Crystals that contain cobalt: maximum atomic spin moment and density of states near the Fermi level

For 10 crystals that contain cobalt, the maximum atomic spin moment and density of states near the Fermi level were calculated with AM05 in VASP. The values are given below. The crystal structures had been relaxed beforehand with r2SCAN. Mean atomic masses are taken from the formulas, not from the calculations.

```
crystal    structure  max. spin moment of an atom (μB)  DOS within 0.2 eV of the Fermi level (states/eV per atom)  mean atomic mass (u)
MnCo5Pd2      I4/mmm                             3.246                                                        1.1                    70
MnCo5Pt2      I4/mmm                             3.116                                                        1.3                    92
MnCo5Ni2      I4/mmm                             2.861                                                        1.2                    58
TiCoF6         Fm-3m                             2.717                                                        0.8                    28
BaSrCo2O6     P4/mmm                             1.896                                                        0.7                    44
Co3Ni4Cu3       P3m1                             1.724                                                        1.0                    60
CoCu4           R-3m                             1.558                                                        0.6                    63
BaSrCo2O6      P-6m2                             0.791                                                        0.5                    44
SrCo2As2      I4/mmm                             0.562                                                        0.7                    71
BaCo2As2      I4/mmm                             0.495                                                        0.7                    81
```

The maximum atomic spin moment and the density of states near the Fermi level tend to increase together. An exception is CoCu4: its maximum atomic spin moment is larger than that of SrCo2As2 (1.558 μB against 0.562 μB), yet its density of states near the Fermi level is lower (0.6 states/eV per atom against 0.7 states/eV per atom). In the series MnCo5Ni2 2.861 μB, MnCo5Pd2 3.246 μB, MnCo5Pt2 3.116 μB, one element is replaced by the next one down its group, but the maximum atomic spin moment does not change in one direction throughout.